Results for point defects in crystals that contain titanium: maximum shift of a host atom, maximum atomic spin moment, outward shift of the neighbours and maximum gap near the Fermi level

This table contains 8 point defects in crystals that contain titanium. Their maximum shift of a host atom, maximum atomic spin moment, outward shift of the neighbours and maximum gap near the Fermi level were not taken from experiment but calculated with PBE in the unnamed code.

```
crystal       crystal structure                                           defect  max. shift of a host atom (Å)  max. spin moment of an atom (μB)  mean outward shift of neighbours (Å)  max. gap near the Fermi level (eV)
HfTiO4                       Cm       O vacancy (next to 3 Ti), cell of 35 atoms                          0.241                             0.179                                 0.193                               3.050
TiVP4O14                     P1  V-on-P antisite (site 2 of 4), cell of 40 atoms                          0.231                             0.778                                 0.158                               1.539
Li2TiF6                P4_2/mnm        F vacancy (site 1 of 2), cell of 35 atoms                          0.375                             0.378                                 0.288                               4.600
TiO2                     C222_1                     Ti vacancy, cell of 35 atoms                          1.231                             0.407                                -0.154                               1.729
La4Ti5Te3O24                 P1       Ti vacancy (site 1 of 5), cell of 35 atoms                          0.581                             0.622                                 0.231                               1.831
TiSi2O6                      C2                     Si vacancy, cell of 35 atoms                          0.494                             0.743                                 0.028                               2.498
ZrHfTi2O8                   I-4       Ti vacancy (site 1 of 2), cell of 23 atoms                          0.290                             0.626                                 0.189                               2.503
Mg2TiO4                  spinel              Mg-on-Ti antisite, cell of 28 atoms                          0.147                             0.354                                 0.147                               3.761
```

A tendency is seen for the maximum gap near the Fermi level to be smaller where the maximum atomic spin moment is larger. Against this tendency, the maximum gap near the Fermi level of the F vacancy in Li2TiF6 (4.600 eV) is larger than that of the O vacancy in HfTiO4 (3.050 eV), even though the maximum atomic spin moment of the F vacancy in Li2TiF6 (0.378 μB) is larger than that of the O vacancy in HfTiO4 (0.179 μB). Likewise, a larger maximum atomic spin moment is obtained for the Si vacancy in TiSi2O6 than for the Ti vacancy in TiO2 (0.743 μB against 0.407 μB), while the maximum gap near the Fermi level of the Si vacancy in TiSi2O6, at 2.498 eV, is larger than the 1.729 eV computed for the Ti vacancy in TiO2. At the upper end of the range of maximum gap near the Fermi level lies the F vacancy in Li2TiF6 with 4.600 eV. At the lower end lies the V-on-P antisite in TiVP4O14 with 1.539 eV.